**Computed mean nearest-neighbour distance and surface energy, films that contain boron**

The following table holds calculated mean nearest-neighbour distance and surface energy for 11 films that contain boron. We run all calculations with PET-OMat-S in UPET.

```
crystal,crystal structure,film,mean nearest-neighbour distance (Å),surface energy (J/m²)
Fe4B3(001),C2/c,3.7 Å,1.92,3.40
Mn2WB4(010),Immm,7.7 Å,1.95,2.96
Ni2B(100),I4/mcm,7.4 Å,2.02,2.68
YFe2B2(100),I4/mmm,5.4 Å,2.10,2.48
CrAlB3(010),Cm,4.4 Å,1.87,2.32
CoNiB2(110),Amm2,5.2 Å,1.93,1.79
RuOsB4(110),Pmm2,9.7 Å,1.89,1.76
CeB6(111),Pm-3m,7.1 Å,1.81,1.54
YB6(111),Pm-3m,7.1 Å,1.79,1.43
B3P2N(100),Imm2,7.5 Å,1.67,1.14
B3PN2(11-20),P3m1,5.5 Å,1.51,-0.18
```

At the top of the range for surface energy stands Fe4B3(001) with 3.40 J/m². At the bottom stands B3PN2(11-20) with -0.18 J/m². As a rule, where the mean nearest-neighbour distance is larger, the surface energy is higher too. The tendency does not hold for YFe2B2(100) and Fe4B3(001). With 2.10 Å against 1.92 Å, YFe2B2(100) has the larger mean nearest-neighbour distance, yet its surface energy (2.48 J/m²) is lower than that of Fe4B3(001) (3.40 J/m²). Fe4B3(001) and CoNiB2(110) show that a similar mean nearest-neighbour distance (1.92 Å and 1.93 Å) can go with clearly different surface energies (3.40 J/m² and 1.79 J/m²).